### Distance to the site's neighbours, substitution energy and change in volume per atom for tantalum-doped crystals

The table lists the distance to the site's neighbours, substitution energy and change in volume per atom of 16 tantalum-doped crystals, calculated with PBEsol in VASP.

| crystal | crystal structure | defect | mean distance to neighbours (Å) | substitution energy (eV) | change in volume (%) |
|---|---|---|---|---|---|
| WMoO6 | P4cc | Ta-doped, cell of 32 atoms | 1.932 | -0.45 | 4.38 |
| VCoNiSi3 | R3m | Ta-doped, cell of 24 atoms | 2.376 | 0.24 | 1.80 |
| SrTiO3 | I4/mcm | Ta-doped, cell of 40 atoms | 1.972 | 0.60 | 1.32 |
| ReW2O9 | Cmmm | Ta-doped, cell of 24 atoms | 1.961 | -1.68 | 1.16 |
| Ba2TiRuO6 | Fm-3m | Ta-doped, cell of 40 atoms | 1.987 | -0.07 | 1.06 |
| TiSiC2 | P3m1 | Ta-doped, cell of 36 atoms | 2.023 | 0.35 | 0.52 |
| Nb3Pt | Pm-3n | Ta-doped, cell of 32 atoms | 2.978 | -0.01 | 0.03 |
| YNbSi4 | Amm2 | Ta-doped, cell of 30 atoms | 2.712 | 0.35 | -0.04 |
| NbSi2 | P6_422 | Ta-doped, cell of 27 atoms | 2.695 | 0.25 | -0.04 |
| InP | zinc blende | Ta-doped, cell of 32 atoms | 2.422 | 1.60 | -0.44 |
| ScHf5 | P-62m | Ta-doped, cell of 36 atoms | 3.097 | 0.67 | -0.65 |
| Ba2HfO4 | I4/mmm | Ta-doped, cell of 35 atoms | 2.019 | 2.71 | -0.70 |
| GeSn | R-3m | Ta-doped, cell of 28 atoms | 2.585 | 3.19 | -0.73 |
| ScAl | CsCl type | Ta-doped, cell of 32 atoms | 2.842 | 1.49 | -1.05 |
| ZrZn2 | cubic Laves | Ta-doped, cell of 24 atoms | 3.011 | 0.83 | -1.35 |
| NaMg4Sc | F-43m | Ta-doped, cell of 24 atoms | 3.401 | 2.83 | -3.19 |

The highest substitution energy in the table belongs to Ta-doped GeSn (3.19 eV), the lowest to Ta-doped ReW2O9 (-1.68 eV). The change in volume per atom mostly runs against the substitution energy. A crystal whose substitution energy is higher usually has a smaller change in volume per atom. Ta-doped SrTiO3 goes against this tendency. Its substitution energy is higher than that of Ta-doped Nb3Pt (0.60 eV against -0.01 eV), yet its change in volume per atom is larger (1.32 % against 0.03 %). The same happens for Ta-doped Ba2HfO4 compared with Ta-doped ZrZn2. With 2.71 eV against 0.83 eV, Ta-doped Ba2HfO4 has the higher substitution energy of the two, while its change in volume per atom (-0.70 %) is larger than that of Ta-doped ZrZn2 (-1.35 %). Energies of the neutral defects here are computed for atoms taken from or given to the pure elements.